Below are shear modulus and density for 14 crystals that contain tellurium. These are calculated values, obtained with r2SCAN+D3(BJ) in the unnamed code.

| crystal | structure | shear modulus (GPa) | density (g/cm³) |
|---|---|---|---|
| W4TeS7 | P3m1 | 43.69 | 8.0 |
| PdTeSe | P3m1 | 20.09 | 7.9 |
| BiAsTe3 | C2/m | 17.75 | 6.9 |
| Zn3Hg3Te2Se3S | P31m | 19.28 | 6.8 |
| Zn3Hg3TeSe3S2 | P31m | 20.01 | 6.7 |
| InGeTe3 | P-31m | 15.08 | 5.9 |
| AgInTe2 | I-42d | 13.91 | 5.9 |
| ZrTeSe | P-3m1 | 20.82 | 5.9 |
| CdTe | wurtzite | 13.40 | 5.8 |
| P2Te3 | C2/m | 23.96 | 5.7 |
| TeSe | C2 | 12.90 | 5.6 |
| Ti3Te4S2 | P1 | 16.48 | 5.3 |
| SnTeS | P4_2mc | 10.24 | 5.0 |
| TeCO | R3m | 4.07 | 3.1 |

Crystals with a higher shear modulus mostly have a higher density as well. P2Te3 and BiAsTe3 go against this tendency. P2Te3 has the higher shear modulus of the two (23.96 GPa against 17.75 GPa). Yet its density is lower: 5.7 g/cm³ against 6.9 g/cm³. The density ranges from 3.1 g/cm³ for TeCO to 8.0 g/cm³ for W4TeS7.